The table lists the density of states near the Fermi level and surface energy of 7 films with (111) faces, calculated with PBE in ABINIT.

| crystal | crystal structure | film | DOS within 0.2 eV of the Fermi level (states/eV per atom) | surface energy (J/m²) |
|---|---|---|---|---|
| Sc(111) | fcc | 8.1 Å | 2.35 | 1.19 |
| Ir2P(111) | antifluorite | 12.9 Å | 0.40 | 1.86 |
| AuBi2(111) | fluorite | 12.3 Å | 0.59 | 0.42 |
| Rh(111) | fcc | 4.4 Å | 1.86 | 2.03 |
| Ag(111) | fcc | 12.0 Å | 0.29 | 0.77 |
| K(111) | bcc | 12.2 Å | 0.77 | 0.13 |
| Al(111) | fcc | 14.0 Å | 0.47 | 0.82 |

Of all entries, Sc(111) reaches the highest density of states near the Fermi level (2.35 states/eV per atom), while Ag(111) stays at the lowest (0.29 states/eV per atom). Knowing the density of states near the Fermi level tells us little about the surface energy here.